The maximum gap near the Fermi level and maximum atomic spin moment in the following table were computed in the unnamed code with r2SCAN+D3(BJ), for 6 point defects in crystals that contain sulfur. The relaxation of the structures was done separately, with PBEsol, before these calculations.

```
crystal     crystal structure                            defect  max. gap near the Fermi level (eV)  max. spin moment of an atom (μB)
In6TeSe3S2                  –  P-doped, sheet, cell of 36 atoms                                 1.4                              0.29
CdS                  wurtzite        As-doped, cell of 48 atoms                                 1.3                              0.23
KY2CuS4                  Cmcm        As-doped, cell of 32 atoms                                 1.0                              0.36
MgZn4Se4S                 R3m        Bi-doped, cell of 30 atoms                                 1.4                              0.24
CdSO4                  Pmn2_1      Cd vacancy, cell of 23 atoms                                 4.1                              0.30
MgCdSeS                  P3m1      Cd vacancy, cell of 35 atoms                                 2.3                              0.28
```

The smallest maximum gap near the Fermi level belongs to As-doped KY2CuS4, at 1.0 eV. The largest belongs to the Cd vacancy in CdSO4, at 4.1 eV. In this table, the maximum gap near the Fermi level and the maximum atomic spin moment are not related in any clear way.